This data set lists the minimum direct gap and ionisation energy of 9 films with (110) faces, all calculated with TPSS in VASP 6.6.1. The crystal structures used here had already been relaxed with PBE before these calculations were run.

| crystal | crystal structure | film | minimum direct gap (eV) | ionisation energy (eV) |
|---|---|---|---|---|
| Li2BrCl(110) | P4/mmm | 21.4 Å | 5.62 | 6.9 |
| Cs2PtBr6(110) | – | 8 Å, Br at the surface | 1.82 | 6.5 |
| AlP(110) | zinc blende | 7.8 Å | 1.89 | 5.8 |
| HgSe(110) | zinc blende | 11.1 Å | 0.41 | 5.3 |
| MgSiN2(110) | I-42d | 9.8 Å | 2.87 | 5.3 |
| GaSb(110) | zinc blende | 4.4 Å | 1.32 | 4.8 |
| Pb2TeS(110) | P4/mmm | 9.5 Å | 0.37 | 4.4 |
| RbAu(110) | CsCl type | 17.8 Å | 0.76 | 3.4 |
| NbN(110) | I4_1md | 7.2 Å | 0.21 | 2.7 |

Among the crystals listed, the highest ionisation energy belongs to Li2BrCl(110) (6.9 eV) and the lowest ionisation energy to NbN(110) (2.7 eV). In general, the ionisation energy follows the minimum direct gap: where the minimum direct gap is larger, the ionisation energy is usually higher too. Set against Cs2PtBr6(110), MgSiN2(110) breaks the pattern: with 2.87 eV its minimum direct gap is larger than the 1.82 eV of Cs2PtBr6(110), but with 5.3 eV its ionisation energy is lower than the 6.5 eV of Cs2PtBr6(110).